# Computed values for crystals that contain chlorine: Young's modulus, density, transverse speed of sound and refractive index

What follows is a table of 15 crystals that contain chlorine. The Young's modulus, density, transverse speed of sound and refractive index given for each were calculated in VASP with PBEsol. It should be kept in mind that such calculations say nothing about whether each of these crystals can actually be made. Some of them exist only on paper.

| crystal | structure | Young's modulus (GPa) | density (g/cm³) | transverse speed of sound (km/s) | long-wavelength refractive index |
|---|---|---|---|---|---|
| Ba2CuClO2 | R-3m | 41.59 | 4.63 | 1.8 | 1.9 |
| Cs2SnBr5Cl | I4mm | 15.67 | 4.39 | 1.2 | 1.9 |
| RbKPtCl6 | F-43m | 20.86 | 3.76 | 1.5 | 1.8 |
| LaYCl6 | P-6 | 52.13 | 3.76 | 2.3 | 2.0 |
| RbICl2 | R-3m | 13.00 | 3.63 | 1.2 | 1.9 |
| Cs2TeCl6 | Fm-3m | 15.71 | 3.55 | 1.3 | 1.8 |
| CsRbLiInCl6 | F-43m | 33.77 | 3.50 | 1.9 | 1.8 |
| Sr2BN2Cl | R-3m | 46.81 | 3.41 | 2.3 | 1.9 |
| BaSr3Cl8 | Pm-3m | 37.53 | 3.32 | 2.1 | 1.7 |
| Cs2NaYCl6 | Fm-3m | 28.94 | 3.24 | 1.9 | 1.7 |
| Sr3PCl3 | Pm-3m | 58.41 | 3.14 | 2.7 | 2.1 |
| Na4MgCdCl8 | P2/m | 32.66 | 2.70 | 2.2 | 1.7 |
| Li4H8Br3ClO4 | Pm | 40.20 | 2.62 | 2.5 | 1.7 |
| Li4BrCl3 | C2/m | 54.15 | 2.59 | 2.9 | 1.8 |
| Li4BrCl3 | Pm-3m | 54.76 | 2.59 | 2.9 | 1.8 |

It is useful to split the table. The 4 crystals that contain lithium average 2.83 g/cm³ in density, while the others average 3.59 g/cm³. A higher density mostly goes together with a lower transverse speed of sound in this table, although some crystals depart from this. The tendency does not hold for LaYCl6 and Cs2NaYCl6. Here the crystal with the higher density, LaYCl6 (3.76 g/cm³ against 3.24 g/cm³), has the higher transverse speed of sound: 2.3 km/s against 1.9 km/s.